Computed maximum gap near the Fermi level and maximum atomic spin moment of point defects in crystals that contain oxygen

For 10 point defects in crystals that contain oxygen, r2SCAN+D3(BJ) calculations in VASP yield the maximum gap near the Fermi level and maximum atomic spin moment shown in the table. These calculations use structures previously relaxed with PBE.

| crystal | crystal structure | defect | max. gap near the Fermi level (eV) | max. spin moment of an atom (μB) |
|---|---|---|---|---|
| Mg2CdO3 | I-4m2 | 25% Cu | 0.701 | 0.7 |
| Ca3SiO5 | R3m | Cu-doped, cell of 27 atoms | 2.098 | 0.6 |
| GeSn3O8 | Immm | Sn vacancy (site 2 of 2), cell of 23 atoms | 0.640 | 0.5 |
| Ga2CdO4 | spinel | Ga vacancy, cell of 27 atoms | 1.324 | 0.4 |
| Zn2GeSnO6 | R3 | Sn vacancy, cell of 39 atoms | 1.738 | 0.4 |
| Si3GeO8 | Immm | Sb-doped, cell of 48 atoms | 2.655 | 0.3 |
| SiO2 | P3_121 | Ga-doped, cell of 27 atoms | 5.659 | 0.2 |
| MgZnO2 | R-3m | Zn vacancy, cell of 27 atoms | 3.350 | 0.2 |
| Sr3P2O8 | R-3m | Sr vacancy (6-fold site), cell of 51 atoms | 6.092 | 0.1 |
| Mg2GeSnO6 | R3 | Al-doped, cell of 40 atoms | 3.611 | 0.1 |

A larger maximum gap near the Fermi level usually goes with a smaller maximum atomic spin moment in this set. The trend fails for Cu-doped Ca3SiO5 against the Ga vacancy in Ga2CdO4: Cu-doped Ca3SiO5 leads in maximum gap near the Fermi level (2.098 eV against 1.324 eV), but its maximum atomic spin moment is larger (0.6 μB against 0.4 μB). At 6.092 eV, the maximum gap near the Fermi level of the Sr vacancy in Sr3P2O8 is the largest in the set. The Sn vacancy in GeSn3O8 has the smallest, 0.640 eV.